Films with (100) faces that contain fluorine compared by mean nearest-neighbour distance, net spin moment per atom and work function

This table holds calculated values of mean nearest-neighbour distance, net spin moment per atom and work function for 9 films with (100) faces that contain fluorine. The calculations used PBEsol and were run in the unnamed plane-wave code.

```
crystal            crystal structure                     film  mean nearest-neighbour distance (Å)  net moment per atom (μB)  work function (eV)
Sr2Fe2Se2OF2(100)             I4/mmm                    6.0 Å                                 2.28                       0.8                 3.8
Mn3Co3Br2F10(100)                  –  10 Å, Br at the surface                                 2.09                       1.3                 5.3
Mn3Co3Cl2F10(100)                  –  10 Å, Cl at the surface                                 2.08                       1.3                 5.6
Mg3Fe3Cl2F10(100)                  –  10 Å, Cl at the surface                                 2.05                       0.7                 6.1
MnCoF4(100)                        –   10 Å, F at the surface                                 2.01                       1.3                 5.2
MgFeF4(100)                     Cmmm                   10.0 Å                                 1.98                       0.7                 5.3
Li4VFeO4F2(100)                    –   9 Å, Fe at the surface                                 1.91                       0.3                 4.2
Li4VMnO4F2(100)                    –   9 Å, Mn at the surface                                 1.91                       0.4                 4.1
Li4VNiO4F2(100)                    –   9 Å, Ni at the surface                                 1.82                       0.2                 3.8
```

Averaged over the 3 crystals that contain cobalt, the net spin moment per atom is 1.3 μB. The remaining crystals average 0.5 μB. As the mean nearest-neighbour distance grows, the net spin moment per atom tends to grow with it, though not in every case. An exception appears between Sr2Fe2Se2OF2(100) (mean nearest-neighbour distance 2.28 Å, net spin moment per atom 0.8 μB) and Mn3Co3Cl2F10(100) (mean nearest-neighbour distance 2.08 Å, net spin moment per atom 1.3 μB). The mean nearest-neighbour distance is larger for Sr2Fe2Se2OF2(100), but its net spin moment per atom is smaller.